Mean nearest-neighbour distance and band gap for a set of films with (100) faces that contain sulfur

The table lists the mean nearest-neighbour distance and band gap of 15 films with (100) faces that contain sulfur. All values were calculated with r2SCAN in the unnamed plane-wave code.

| crystal | crystal structure | film | mean nearest-neighbour distance (Å) | band gap (eV) |
|---|---|---|---|---|
| CdSO4(100) | Pmn2_1 | 6.5 Å | 1.601 | 3.666 |
| Ti3Ir3S2O10(100) | – | 10 Å, S at the surface | 1.990 | 0.000 |
| Nb3W3S2O10(100) | – | 10 Å, S at the surface | 2.033 | 0.000 |
| GaAg2BS4(100) | I-4 | 5.5 Å | 2.094 | 1.860 |
| BeAg2SnS4(100) | I-4 | 14.1 Å | 2.231 | 1.695 |
| MgZn4S5(100) | Imm2 | 3.8 Å | 2.258 | 3.497 |
| CoMo2S4(100) | C2/m | 11.3 Å | 2.273 | 0.000 |
| Cu2GeSe2S(100) | Cmc2_1 | 17.3 Å | 2.286 | 0.544 |
| CuSbS2(100) | Pnma | 12.0 Å | 2.337 | 0.311 |
| SrAlGaS4(100) | P4/nbm | 11.0 Å | 2.382 | 3.295 |
| In2Bi2S3O(100) | – | 12 Å, O at the surface | 2.435 | 0.000 |
| InBiS2(100) | – | 12 Å, S at the surface | 2.596 | 0.000 |
| In2Bi2SeS3(100) | – | 12 Å, Se at the surface | 2.628 | 0.000 |
| Ba2SrS3(100) | Immm | 11.0 Å | 3.015 | 2.140 |
| Ra4Ba6Sr5S15(100) | – | 11 Å, Ra at the surface | 3.022 | 2.143 |

The 3 crystals that contain indium have a mean band gap of 0.000 eV. For the others, the mean is 1.596 eV. No clear trend links the mean nearest-neighbour distances to the band gaps in these data.